Calculated values of lattice parameter a and lattice parameter b are given for 7 crystals of space group Cmm2 that contain carbon. The calculations used PET-OMAD-S in UPET. The mean atomic mass is not a calculated result but follows from the formula.

```
crystal     a (Å)   b (Å)  mean atomic mass (u)
Ta2Nb2CN3    5.72  5.9015                  75.2
Ta2Nb2C3N    5.72  5.9890                  74.7
NbSi3Ge2C2   6.18  7.2663                  43.3
ZrSi3Ge2C2   6.07  7.3519                  43.1
Si5Sn2C      7.63  7.7112                  48.7
Si3Ge2SnC2   6.26  7.8276                  46.5
Si3Ge2PbC2   6.21  8.0103                  57.6
```

As a tendency, a larger lattice parameter b goes with a larger lattice parameter a. Compare Si3Ge2PbC2 with Si5Sn2C: the lattice parameter b is 8.0103 Å against 7.7112 Å, so larger for Si3Ge2PbC2, while the lattice parameter a of Si3Ge2PbC2 is smaller, 6.21 Å against 7.63 Å. Splitting the table, the 3 crystals that contain niobium give a mean lattice parameter a of 5.87 Å, and the rest give 6.54 Å.